**The work function and density of states near the Fermi level of films with (10-10) faces as calculated**

Calculations with LDA in GPAW 26.7.0 with local orbitals supply the work function and density of states near the Fermi level of 9 films with (10-10) faces, and the table collects the results.

```
crystal          crystal structure                    film  work function (eV)  DOS within 0.2 eV of the Fermi level (states/eV per atom)
PtIr(10-10)                   R-3m                   5.5 Å                 5.7                                                      1.552
AgAuSnPb(10-10)                  –  7 Å, Pb at the surface                 4.1                                                      0.592
Ta3V2N5(10-10)                   –   7 Å, V at the surface                 4.2                                                      0.577
AgAuSn2(10-10)                   –  7 Å, Sn at the surface                 4.5                                                      0.551
Ta3Ru2N5(10-10)                  –  7 Å, Ru at the surface                 5.1                                                      0.448
Ta3Nb2N5(10-10)                  –  7 Å, Nb at the surface                 4.3                                                      0.413
AgAuPdSn(10-10)                  –  7 Å, Pd at the surface                 4.8                                                      0.407
TaN(10-10)                       –  7 Å, Ta at the surface                 4.6                                                      0.369
AgAuSiSn(10-10)                  –  7 Å, Si at the surface                 4.8                                                      0.361
```

The density of states near the Fermi level does not appear to follow the work function in any clear way for these crystals. PtIr(10-10) stands out with a density of states near the Fermi level of 1.552 states/eV per atom, the highest in the table, while the density of states near the Fermi level of AgAuSiSn(10-10), at 0.361 states/eV per atom, is the lowest.